In the table that follows, each of 15 crystals of three elements is listed with its formation energy and mean nearest-neighbour distance, as calculated in SevenNet 0.13.0 with SevenNet-l3i5.

```
crystal                    formation energy (eV/atom)  mean nearest-neighbour distance (Å)
GaAlSb2 (C222)                                 0.0438                                 2.85
MnCrSb2 (P-3m1)                               -0.0032                                 2.74
Cu2AuSn3 (C2/m)                               -0.0721                                 2.68
Al3Cu3Rh2 (P-6m2)                             -0.3985                                 2.48
CeAgSn (P6_3mc)                               -0.4943                                 2.97
Co3NiSi4 (R3)                                 -0.5980                                 2.32
GaCuO2 (P6_3/mmc)                             -1.3305                                 1.91
ZnSnO3 (R-3)                                  -1.5104                                 2.06
ZnGeO3 (C2/c)                                 -1.5528                                 1.81
SrIrO3 (Cmcm)                                 -1.6384                                 2.13
BaGeO3 (cubic perovskite)                     -2.0728                                 2.16
CaSO4 (Pmn2_1)                                -2.1804                                 1.62
Mg2SnO4 (Pbam)                                -2.2249                                 2.06
Mg2ZnO3 (Immm)                                -2.2383                                 2.13
Ca2HfO4 (I4/mmm)                              -3.1528                                 2.09
```

The formation energy ranges from -3.1528 eV/atom for Ca2HfO4 up to 0.0438 eV/atom for GaAlSb2. If we order the crystals by mean nearest-neighbour distance, the formation energy mostly increases along the list, so a larger mean nearest-neighbour distance tends to come with a higher formation energy.

Mg2ZnO3 and ZnGeO3 go against this tendency. Mg2ZnO3 has the larger mean nearest-neighbour distance (2.13 Å against 1.81 Å), yet its formation energy is lower: -2.2383 eV/atom against -1.5528 eV/atom. Although the mean nearest-neighbour distance of SrIrO3 (2.13 Å) is close to that of Ca2HfO4 (2.09 Å), the two crystals differ clearly in formation energy, with -1.6384 eV/atom and -3.1528 eV/atom. Averaging the formation energy over the 9 crystals that contain oxygen gives -1.9890 eV/atom, compared with -0.2537 eV/atom for the rest.